Calculated maximum shift of a host atom and outward shift of the neighbours for sulfur vacancies

The table lists maximum shift of a host atom and outward shift of the neighbours for 7 sulfur vacancies, all calculated at the PET-OMat-S+D3(BJ) level with UPET.

```
crystal   crystal structure                                     defect  max. shift of a host atom (Å)  mean outward shift of neighbours (Å)
ZrHfSeS3                 Pm  S vacancy (site 3 of 3), cell of 23 atoms                          0.342                                 0.340
Rb2S                   Pnma                S vacancy, cell of 23 atoms                          0.175                                 0.069
SnSeS                  P3m1  S vacancy (site 4 of 4), cell of 35 atoms                          0.635                                 0.055
PtSnSeS3               P3m1  S vacancy (site 2 of 3), cell of 23 atoms                          0.766                                -0.004
WSeS                  P-6m2  S vacancy (site 2 of 2), cell of 47 atoms                          0.039                                -0.020
Zn5CdS6                P3m1  S vacancy (site 2 of 6), cell of 47 atoms                          0.634                                -0.227
GaS                  P6_3mc  S vacancy (site 4 of 4), cell of 47 atoms                          0.284                                -0.275
```

For these entries, outward shift of the neighbours and maximum shift of a host atom appear unrelated. The maximum shift of a host atom ranges from 0.039 Å for the S vacancy in WSeS to 0.766 Å for the S vacancy in PtSnSeS3.